The table lists the lattice parameter a and elastic constant C12 of 12 crystals with the Heusler structure that contain cobalt. All values were calculated with PET-OMat-S in UPET.

| crystal | a (Å) | C12 (GPa) |
|---|---|---|
| CrCo2Si | 5.638 | 194 |
| MnGaCo2 | 5.691 | 158 |
| GaFeCo2 | 5.720 | 162 |
| CrGaCo2 | 5.721 | 173 |
| MnCo2Ge | 5.736 | 165 |
| Al2CoNi | 5.748 | 145 |
| Cr2GaCo | 5.867 | 149 |
| Al2CoIr | 5.890 | 163 |
| Ga2CoCu | 5.894 | 129 |
| TiCo2Sn | 6.084 | 104 |
| Ta2CoMo | 6.306 | 146 |
| CoAg2Pb | 6.734 | 83 |

CoAg2Pb has the largest lattice parameter a, with 6.734 Å. CrCo2Si has the smallest, with 5.638 Å. Compare the elastic constant C12 with the lattice parameter a. Where the elastic constant C12 is higher, the lattice parameter a tends to be smaller. The tendency does not hold for MnCo2Ge and MnGaCo2. The elastic constant C12 of MnCo2Ge is 165 GPa, that of MnGaCo2 is 158 GPa. The lattice parameter a of MnCo2Ge is 5.736 Å, that of MnGaCo2 is 5.691 Å, so it is larger for MnCo2Ge.